# Crystals that contain lead: volume per atom, formation energy and minimum direct gap

For 8 crystals that contain lead I ran PBEsol calculations in the unnamed code. The table shows the resulting volume per atom, formation energy and minimum direct gap. I didn't compute the mean atomic mass. It is simply worked out from the formula.

```
crystal    structure  volume per atom (Å³)  mean atomic mass (u)  formation energy (eV/atom)  minimum direct gap (eV)
BaZr2PbO6     P4/mmm                14.409                    62                       -2.93                    3.413
SrTi2PbO6       Amm2                12.062                    49                       -2.82                    2.507
ScVPb2O6        Amm2                13.423                    61                       -2.23                    2.231
TiSnPb2O6     P2_1/c                12.713                    68                       -1.91                    1.526
PbClF         P4/nmm                19.842                    87                       -1.82                    3.354
PbCl2       fluorite                27.675                    93                       -1.20                    3.858
Pb3SeS2        P-3m1                26.580                   127                       -0.55                    0.182
Pb5TeSeS3        R3m                27.641                   134                       -0.51                    0.299
```

Crystals with a larger volume per atom mostly have a higher mean atomic mass as well, though not in every case. It doesn't hold for every pair. For BaZr2PbO6 I get a volume per atom of 14.409 Å³ and a mean atomic mass of 62 u, for TiSnPb2O6 a volume per atom of 12.713 Å³ and a mean atomic mass of 68 u, so BaZr2PbO6 has the larger volume per atom but its mean atomic mass is lower. PbCl2 and Pb5TeSeS3 have nearly the same volume per atom (27.675 Å³ and 27.641 Å³), but their mean atomic mass differs clearly: 93 u against 134 u.